# The density and volume per atom of crystals of space group Pm-3m from calculation

The table lists the density and volume per atom of 9 crystals of space group Pm-3m. All values were calculated with r2SCAN+SOC in the unnamed plane-wave code.

| crystal | density (g/cm³) | volume per atom (Å³) |
|---|---|---|
| HfIn3N4 | 9.4 | 12.8 |
| La3ScO | 5.9 | 26.9 |
| Ti4O | 4.8 | 14.3 |
| Ga4P3N | 5.3 | 15.1 |
| Sr3BiAs | 4.5 | 40.2 |
| Sr3BiN | 5.7 | 28.5 |
| La3YO | 6.2 | 28.0 |
| Sr3BiP | 4.4 | 38.2 |
| Hf3InN4 | 12.2 | 12.0 |

Crystals with a larger volume per atom mostly have a lower density. Compare La3YO with Ti4O. La3YO has the larger volume per atom of the two, 28.0 Å³ against 14.3 Å³. Its density is still higher, 6.2 g/cm³ against 4.8 g/cm³. This pair is an exception. La3YO is denser than Ti4O, although its atoms take up more room. The reason is atomic mass. The atoms of La3YO weigh 104.33 u on average. Those of Ti4O weigh 41.49 u.